Below are 16 crystals of space group P31m. Their density and volume per atom were calculated using PBE as implemented in the unnamed code. The mean atomic mass is not a calculated result but follows from the formula.

| crystal | density (g/cm³) | mean atomic mass (u) | volume per atom (Å³) |
|---|---|---|---|
| Al2GaN3 | 4.17 | 27.62 | 11.01 |
| Be6S | 1.82 | 12.30 | 11.23 |
| Be5Te | 3.52 | 28.78 | 13.56 |
| AlB2P3 | 2.68 | 23.59 | 14.62 |
| Zn4O | 4.73 | 55.50 | 19.50 |
| MgZn5S6 | 3.64 | 45.30 | 20.66 |
| AlGa5P6 | 3.72 | 46.79 | 20.87 |
| Al2GaP3 | 2.87 | 36.10 | 20.89 |
| Zn5CdS6 | 4.15 | 52.64 | 21.05 |
| Zn2BeSe3 | 4.88 | 62.78 | 21.34 |
| Al5BAs6 | 3.80 | 49.60 | 21.67 |
| Zn5BeSe6 | 5.00 | 67.48 | 22.41 |
| Al5GaAs6 | 3.85 | 54.51 | 23.53 |
| AlGa5As6 | 4.83 | 68.76 | 23.66 |
| Al5InAs6 | 3.97 | 58.27 | 24.36 |
| Zn5CdSe6 | 5.16 | 76.09 | 24.51 |

- The volume per atom ranges from 11.01 Å³ for Al2GaN3 to 24.51 Å³ for Zn5CdSe6.
- On the whole, the volume per atom is larger where the mean atomic mass is higher.
- One exception is Zn4O, whose mean atomic mass of 55.50 u is higher than the 36.10 u of Al2GaP3, whilst its volume per atom, 19.50 Å³, is smaller than 20.89 Å³.
- Zn2BeSe3 and Al5GaAs6 go against the tendency too. Although the mean atomic mass of Zn2BeSe3 (62.78 u) is higher than that of Al5GaAs6 (54.51 u), the volume per atom of Zn2BeSe3 (21.34 Å³) is smaller than that of Al5GaAs6 (23.53 Å³).
- Averaged over the 4 crystals that contain arsenic, the volume per atom is 23.30 Å³. For the others it is 18.47 Å³.